**The formation energy, volume per atom and density of crystals that contain chromium**

Below are calculated formation energy, volume per atom and density for 15 crystals that contain chromium. The calculations used PET-OMat-S and ran in UPET.

| crystal | structure | formation energy (eV/atom) | volume per atom (Å³) | density (g/cm³) |
|---|---|---|---|---|
| VCr3Te6 | R-3 | -0.265 | 24.84 | 6.5 |
| Eu2MnCrAs4 | Imm2 | -0.684 | 20.63 | 7.1 |
| LaCrGe3 | P6_3/mmc | -0.447 | 19.27 | 7.0 |
| TiCr2 | P6_3/mmc | -0.093 | 13.39 | 6.3 |
| CrFePt2 | Pmmm | -0.187 | 13.38 | 15.5 |
| Cr2AsP | Pmn2_1 | -0.343 | 13.35 | 6.5 |
| CrP | NiAs type | -0.510 | 12.29 | 5.6 |
| CrGa2B2 | Imm2 | 0.219 | 11.69 | 6.1 |
| Cr3Si | Pm-3n | -0.338 | 11.50 | 6.6 |
| NbCr2WN2 | P4mm | -0.432 | 11.04 | 10.2 |
| CrMo2N3 | R32 | -0.493 | 9.48 | 8.3 |
| CrWN2 | P3m1 | -0.430 | 9.37 | 11.7 |
| Ti2CrN3 | Immm | -1.321 | 9.32 | 5.6 |
| Cr4WMo3N8 | P-3m1 | -0.490 | 9.28 | 8.9 |
| MnCrC2 | Amm2 | 0.361 | 7.87 | 6.9 |

CrWN2 and Ti2CrN3 have nearly the same volume per atom, 9.37 Å³ and 9.32 Å³. Their density differs clearly, though: 11.7 g/cm³ against 5.6 g/cm³. Knowing the volume per atom of a crystal in this table tells you little about its density. The rule is simple. Density equals the mean atomic mass divided by the volume per atom. With mass in u and volume in Å³, a factor of 1.6605 turns the result into g/cm³. The 3 crystals that contain tungsten have a mean density of 10.3 g/cm³. The others average 7.3 g/cm³.

These are calculated results. They do not show whether all of the crystals can be made, and some of them exist only on paper.